All values of maximum gap near the Fermi level, substitution energy and distance to the site's neighbours in this table come from LDA calculations performed with CP2K on 6 point defects in crystals that contain carbon.

| crystal | crystal structure | defect | max. gap near the Fermi level (eV) | substitution energy (eV) | mean distance to neighbours (Å) |
|---|---|---|---|---|---|
| Si4SnC5 | P3m1 | Ge-doped, cell of 40 atoms | 1.21 | -1.93 | 1.92 |
| Si7Ge6C | R3 | Ga-doped, cell of 28 atoms | 0.38 | 0.52 | 2.38 |
| SiC | P6_3mc | N-doped, cell of 32 atoms | 1.80 | -0.71 | 1.90 |
| GeSiC2 | P-4m2 | Bi-doped, cell of 32 atoms | 1.44 | 4.94 | 2.15 |
| SiPbC2 | P3m1 | Al-doped, cell of 48 atoms | 0.77 | 0.42 | 2.06 |
| SnC7 | P-43m | Al-doped, cell of 32 atoms | 1.76 | -3.69 | 1.81 |

The smallest maximum gap near the Fermi level is found for Ga-doped Si7Ge6C (0.38 eV), the largest maximum gap near the Fermi level for N-doped SiC (1.80 eV). There is a general tendency for the maximum gap near the Fermi level to be smaller where the distance to the site's neighbours is larger. Compared with Al-doped SnC7, N-doped SiC has a larger distance to the site's neighbours (1.90 Å vs. 1.81 Å) and still a larger maximum gap near the Fermi level (1.80 eV vs. 1.76 eV), contrary to the trend. The crystals Ge-doped Si4SnC5 and N-doped SiC have almost the same distance to the site's neighbours, 1.92 Å and 1.90 Å, but clearly different values of maximum gap near the Fermi level, 1.21 eV and 1.80 eV. All defects are treated as neutral. Their energies are given for atoms exchanged with the pure elements.